**Minimum direct gap, electron affinity, ionisation energy and surface energy of films that contain phosphorus**

The table lists minimum direct gap, electron affinity, ionisation energy and surface energy for 10 films that contain phosphorus, calculated with PBE in Quantum ESPRESSO.

```
crystal            crystal structure    film  minimum direct gap (eV)  electron affinity (eV)  ionisation energy (eV)  surface energy (J/m²)
Ga2AsP(100)                   Pmn2_1   4.0 Å                    1.921                   3.716                    5.63                  0.453
Al2In3As4P(11-20)                R3m   4.2 Å                    1.863                   3.590                    5.37                  0.400
Al2GaP3(010)                    Imm2  17.5 Å                    1.701                   4.338                    5.54                  0.929
Ga4SbAs2P(010)                    Cm   4.1 Å                    1.653                   3.743                    5.18                  0.407
BP(11-20)                   wurtzite  11.2 Å                    1.598                   4.513                    5.44                  1.608
Mg2PCl(11-20)                   P3m1  11.9 Å                    1.564                   3.451                    5.02                  0.567
Al2AsP(11-20)                   P3m1   6.0 Å                    1.401                   4.458                    5.55                  0.756
BaMg2P2(11-20)                 P-3m1  11.0 Å                    1.372                   2.721                    3.95                  0.731
InP(110)                 zinc blende   8.4 Å                    1.204                   4.031                    5.24                  0.576
Al4GaP5(100)                     I-4  13.1 Å                    1.075                   4.672                    5.56                  1.473
```

The highest surface energy in the table belongs to BP(11-20) (1.608 J/m²), the lowest to Al2In3As4P(11-20) (0.400 J/m²). In most pairs of crystals, the one with the higher surface energy also has the larger electron affinity. A departure from this pattern is seen for BaMg2P2(11-20) and Ga4SbAs2P(010). Their surface energies are 0.731 J/m² and 0.407 J/m², so BaMg2P2(11-20) has the higher surface energy, but the electron affinities are 2.721 eV and 3.743 eV, so the electron affinity of BaMg2P2(11-20) is smaller. Averaged over the 4 crystals that contain arsenic, the surface energy is 0.504 J/m², while the remaining crystals average 0.981 J/m².